Table of mean nearest-neighbour distance and bulk modulus, crystals that contain iodine

Listed: mean nearest-neighbour distance and bulk modulus of 11 crystals that contain iodine. All values were calculated with PET-OMat-S in UPET 0.3.1.

```
crystal	mean nearest-neighbour distance (Å)	bulk modulus (GPa)
Pd2Sb2PI (P2_1)	2.607	78.15
Na3AgI4 (P-43m)	2.965	13.23
MgCuPI (P4/mmm)	2.727	61.89
Cd4Bi6ICl (C2)	2.861	14.94
Hf2Sn2PI (P4mm)	2.875	87.19
Cs2SnICl5 (I4mm)	2.835	8.04
CrCuAsI (R3m)	2.450	50.93
NaLaAsI (P4/mmm)	3.095	38.31
LiCuHgI4 (P222)	2.690	14.02
NaBiPI (R3m)	2.957	29.15
Cd4Sb6ICl (C2)	2.808	20.80
```

The bulk modulus ranges from 8.04 GPa for Cs2SnICl5 to 87.19 GPa for Hf2Sn2PI. The bulk modulus is of no clear help in judging the mean nearest-neighbour distance for these crystals. Mean bulk modulus: 64.09 GPa for the 4 crystals that contain phosphorus, 22.90 GPa for all others.